Here we have 6 crystals of space group C2/m, and the table gives their effective hole mass and net spin moment per atom as we calculate them with PBE in VASP 6.6.1.

```
crystal    hole mass (mₑ)  net moment per atom (μB)
V2Cu2O7              3.50                     0.000
Na2HfCoO4            3.49                     0.375
Li2ZrNiO4            1.40                     0.250
CaMnTe2              0.39                     0.000
LiCrO2               2.39                     0.000
V2MnO6               2.55                     0.556
```

We find no clear link between effective hole mass and net spin moment per atom across this table. For V2Cu2O7 we find an effective hole mass of 3.50 mₑ and a net spin moment per atom of 0.000 μB. For Na2HfCoO4 the effective hole mass is about the same, 3.49 mₑ, but the net spin moment per atom is clearly different, 0.375 μB. Of all these crystals, CaMnTe2 shows the smallest effective hole mass at 0.39 mₑ, while V2Cu2O7 reaches 3.50 mₑ, the largest effective hole mass here.